Table of longitudinal speed of sound, bulk modulus, shear modulus and density for crystals of space group Im-3m

In this experiment the longitudinal speed of sound, bulk modulus, shear modulus and density of 8 crystals of space group Im-3m were computed with PET-OMat-S, and UPET was used for all runs. The table collects the results.

```
crystal,longitudinal speed of sound (km/s),bulk modulus (GPa),shear modulus (GPa),density (g/cm³)
Cs4CdPb3Br12,2.62,20,7.90,4.473
Cs4Cd3PbBr12,2.77,22,9.37,4.524
GaNi4Ge3,4.15,130,11.53,8.436
Ti4Co3Ni,5.51,151,38.38,6.668
La4AlFe3O12,5.60,79,94.99,6.554
AlGa3Co4,5.65,173,67.72,8.252
Al4Co3Ni,6.72,169,79.04,6.080
LiMg4B3N6,8.12,95,50.81,2.468
```

No crystal here exceeds LiMg4B3N6 in longitudinal speed of sound, which reaches 8.12 km/s, and none falls below Cs4CdPb3Br12, which comes to 2.62 km/s. Crystals with a higher longitudinal speed of sound tend to have a higher shear modulus as well. The longitudinal speed of sound of LiMg4B3N6 is higher than that of La4AlFe3O12, 8.12 km/s compared with 5.60 km/s, and still its shear modulus is lower: 50.81 GPa for LiMg4B3N6, 94.99 GPa for La4AlFe3O12.